For 12 aluminium-doped crystals that contain tin, the distance to the site's neighbours and substitution energy were calculated with r2SCAN using the unnamed code. The results are given below.

| crystal | crystal structure | defect | mean distance to neighbours (Å) | substitution energy (eV) |
|---|---|---|---|---|
| Si2GeSnC2 | P3m1 | Al-doped, cell of 36 atoms | 1.97 | 0.0 |
| Si7SnC8 | F-43m | Al-doped, cell of 32 atoms | 2.01 | 1.4 |
| Si3Ge2SnC2 | P3m1 | Al-doped, cell of 32 atoms | 2.29 | -1.6 |
| NaSnP | P6_3mc | Al-doped, cell of 24 atoms | 2.39 | 0.2 |
| Ge3Sn | Pmn2_1 | Al-doped, cell of 32 atoms | 2.48 | -0.1 |
| Si3GeSn | R3m | Al-doped, cell of 30 atoms | 2.48 | 0.2 |
| SiGe4Sn3 | P-43m | Al-doped, cell of 32 atoms | 2.49 | 0.0 |
| Si5Sn | P-3m1 | Al-doped, cell of 36 atoms | 2.53 | 0.4 |
| Si2GeSn | R3m | Al-doped, cell of 28 atoms | 2.56 | 0.5 |
| AgSn2 | fluorite | Al-doped, cell of 24 atoms | 2.77 | 0.1 |
| Ir5Sn7 | I4mm | Al-doped, cell of 36 atoms | 2.93 | -0.7 |
| CoSn2 | I4/mcm | Al-doped, cell of 24 atoms | 3.09 | -0.4 |

The distance to the site's neighbours and the substitution energy show no clear relation in this table.